A table of band gap and effective electron mass for crystals that contain strontium

We calculated the band gap and effective electron mass of 11 crystals that contain strontium with PW91, using SIESTA. The table shows the results. All structures used here had first been relaxed with PBE. The column for mean atomic mass follows from the formula of each crystal and does not depend on the calculations.

\begin{tabular}{lrrr}
\hline
crystal & band gap (eV) & electron mass (mₑ) & mean atomic mass (u) \\
\hline
Sr2TiSnO6 (P4/m) & 2.231 & 0.43 & 43.78 \\
BaSrHfTiO6 (F-43m) & 2.411 & 0.64 & 54.73 \\
SrAl2SnO6 (R32) & 0.624 & 0.24 & 35.63 \\
Sr2HfSnO6 (P4/m) & 3.052 & 0.44 & 56.84 \\
SrLi4Se2Br2 (P4/mmm) & 2.725 & 0.62 & 48.13 \\
Sr2ZrHfO6 (P4/mmm) & 3.347 & 0.51 & 54.09 \\
SrSnO3 (I4/mcm) & 1.404 & 0.28 & 50.87 \\
Sr2ZrSnO6 (P4/mmm) & 2.135 & 0.30 & 48.12 \\
Sr3Zr2HfO9 (P-3m1) & 3.343 & 0.50 & 51.19 \\
BaSr3Sn4O12 (P-42m) & 1.199 & 0.28 & 53.35 \\
BaSrHfPbO6 (F-43m) & 2.008 & 0.30 & 70.66 \\
\hline
\end{tabular}

Crystals with a larger band gap mostly have a larger effective electron mass as well. An exception is Sr3Zr2HfO9, whose band gap of 3.343 eV is larger than that of BaSrHfTiO6 (2.411 eV), while its effective electron mass, 0.50 mₑ, is smaller than that of BaSrHfTiO6, 0.64 mₑ.